Defect formation energy, maximum gap near the Fermi level, outward shift of the neighbours and maximum shift of a host atom of hydrogen vacancies

The table lists the defect formation energy, maximum gap near the Fermi level, outward shift of the neighbours and maximum shift of a host atom of 9 hydrogen vacancies. All values were calculated with PBEsol in Quantum ESPRESSO 7.5.

\begin{tabular}{lrrrrrr}
\hline
crystal & crystal structure & defect & defect formation energy (eV) & max. gap near the Fermi level (eV) & mean outward shift of neighbours (Å) & max. shift of a host atom (Å) \\
\hline
CsHF2 & I4/mcm & H vacancy, cell of 31 atoms & 3.9 & 4.7 & -0.16 & 0.16 \\
LaYH6O6 & P-6 & H vacancy (site 2 of 2), cell of 27 atoms & 2.9 & 3.6 & 0.16 & 0.17 \\
LiH2N & I-4 & H vacancy (site 1 of 2), cell of 31 atoms & 2.6 & 2.2 & 0.01 & 0.49 \\
NaBH4 & P4\_2/nmc & H vacancy, cell of 23 atoms & 2.0 & 2.7 & 0.10 & 0.16 \\
KH & rock salt & H vacancy, cell of 31 atoms & 1.1 & 2.2 & 0.09 & 0.09 \\
NaHO & P2\_1/m & H vacancy, cell of 23 atoms & 2.9 & 2.7 & -0.20 & 0.44 \\
LiHS & Pmc2\_1 & H vacancy (site 2 of 2), cell of 23 atoms & 1.7 & 2.9 & 0.44 & 0.44 \\
Ca2HN & P-3m1 & H vacancy, cell of 35 atoms & 1.1 & 0.4 & 0.03 & 0.04 \\
KMgH3 & cubic perovskite & H vacancy, cell of 39 atoms & 1.4 & 1.6 & 0.01 & 0.04 \\
\hline
\end{tabular}

Crystals with a higher defect formation energy mostly have a larger maximum gap near the Fermi level. The tendency does not hold for the H vacancy in LiH2N and the H vacancy in LiHS. The defect formation energy of the H vacancy in LiH2N is higher (2.6 eV, against 1.7 eV for the H vacancy in LiHS). Its maximum gap near the Fermi level is smaller (2.2 eV, against 2.9 eV). The maximum gap near the Fermi level is largest for the H vacancy in CsHF2 (4.7 eV) and smallest for the H vacancy in Ca2HN (0.4 eV).